This table collects calculated outward shift of the neighbours and maximum shift of a host atom for 10 point defects in crystals that contain silicon. All values come from SevenNet-0 calculations carried out in SevenNet.

```
crystal,crystal structure,defect,mean outward shift of neighbours (Å),max. shift of a host atom (Å)
W2MoSi5Ge,Cm,"Si-on-W antisite (next to 1 Ge and 9 Si), cell of 27 atoms",0.0,0.060
TiTaSi2C4,P3m1,"Ta vacancy, cell of 31 atoms",0.1,0.117
Nb3WSi8,Immm,"Nb vacancy (site 1 of 2), cell of 35 atoms",-0.1,0.135
Si3Ge3N8,R3,"Ge vacancy, cell of 27 atoms",0.0,0.144
Si5GeN8,Pm,"N vacancy (site 5 of 8), cell of 27 atoms",-0.1,0.150
Mg2SiSnO6,R3,"Mg-on-Sn antisite, cell of 40 atoms",0.0,0.157
Ni3PdRu4Si4,Pm,"Pd-on-Si antisite (next to 2 Ni, 2 Pd and 5 Ru), cell of 24 atoms",0.1,0.191
Ni7PdSi4Ge4,Pm,"Pd-on-Ge antisite (next to 6 Ni and 2 Si), cell of 32 atoms",0.1,0.248
SiC,zinc blende,"Si-on-C antisite, cell of 54 atoms",0.3,0.330
HfSi3O8,P2,"O vacancy (site 2 of 4), cell of 23 atoms",-0.1,0.473
```

The outward shift of the neighbours and the maximum shift of a host atom show no clear relation in this table.